## Table of bulk modulus and band gap: crystals of space group I-4m2

Using VASP at the r2SCAN level, I obtained the bulk modulus and band gap of 15 crystals of space group I-4m2, as listed below.

| crystal | bulk modulus (GPa) | band gap (eV) |
|---|---|---|
| In2CuBiSe2 | 50 | 0.0 |
| GaIn2Bi2P | 47 | 0.0 |
| Ga3SbAs2 | 65 | 0.4 |
| Cd2HgTe3 | 40 | 0.5 |
| Al3As2N | 101 | 0.7 |
| In3AsP2 | 65 | 0.7 |
| AlIn2As3 | 64 | 0.8 |
| Ga3As2P | 76 | 1.4 |
| AlIn4P5 | 72 | 1.5 |
| AlIn2P3 | 76 | 1.8 |
| Al4GaAs3P2 | 82 | 1.8 |
| Al2GaP3 | 90 | 1.9 |
| LaNbGe2O8 | 178 | 2.8 |
| ScAl2N3 | 187 | 2.9 |
| ZrSiGeSnO8 | 209 | 3.6 |

I find the highest bulk modulus for ZrSiGeSnO8 (209 GPa) and the lowest for Cd2HgTe3 (40 GPa). Crystals with a larger band gap mostly have a higher bulk modulus as well. I note an exception in AlIn4P5 and Al3As2N: AlIn4P5 has the larger band gap (1.5 eV, against 0.7 eV for Al3As2N), while its bulk modulus of 72 GPa is lower than the 101 GPa of Al3As2N. Averaged over the 6 crystals that contain indium, the bulk modulus is 62 GPa. The remaining crystals average 114 GPa.